For 16 point defects in crystals that contain cadmium, the maximum gap near the Fermi level and change in volume per atom were calculated with r2SCAN using the unnamed plane-wave code, and the results are collected in the table below.

| crystal | crystal structure | defect | max. gap near the Fermi level (eV) | change in volume (%) |
|---|---|---|---|---|
| Zn3CdTe4 | Pm | 8.33% Al | 1.420 | 1.24 |
| Zn5Cd2Se2S5 | R3m | Cl-doped, cell of 42 atoms | 1.588 | 1.24 |
| MgZn4CdO6 | Cm | Mn-doped, cell of 24 atoms | 0.359 | 0.95 |
| CdCuAgSnSe4 | I-4 | Cl-doped, cell of 40 atoms | 0.338 | 0.55 |
| Zn2CdO3 | Cmc2_1 | Ga-doped, cell of 24 atoms | 0.540 | 0.40 |
| CdTe | zinc blende | 12.5% Nb | 0.499 | 0.16 |
| GaCd2AgTe4 | I-42m | Al-doped, cell of 32 atoms | 1.024 | 0.02 |
| ZnCd2Te3 | Imm2 | Ga-doped, cell of 30 atoms | 0.990 | 0.00 |
| ZnCdO2 | Pmn2_1 | 12.5% In | 0.478 | −0.07 |
| CdCu2GeS4 | Pmn2_1 | Ag-doped, cell of 32 atoms | 0.952 | −0.50 |
| ZnCdAs4 | F222 | P-doped, cell of 24 atoms | 0.760 | −0.85 |
| CdSiAs2 | I-42d | 25% Ga | 0.287 | −1.18 |
| Mg2ZnCdO4 | Amm2 | Ga-doped, cell of 32 atoms | 1.992 | −1.73 |
| CdS | P6_3mc | 4.17% B | 1.216 | −2.31 |
| Cd3TeSe2 | P3m1 | 25% P | 0.304 | −2.35 |
| CdSiP2 | I-42d | N-doped, cell of 32 atoms | 1.376 | −3.34 |

For this set of crystals, the change in volume per atom neither rises nor falls consistently with the maximum gap near the Fermi level. Of the crystals in the table, Ga-doped Mg2ZnCdO4 has the largest maximum gap near the Fermi level (1.992 eV) and CdSiAs2 with 25% Ga the smallest maximum gap near the Fermi level (0.287 eV).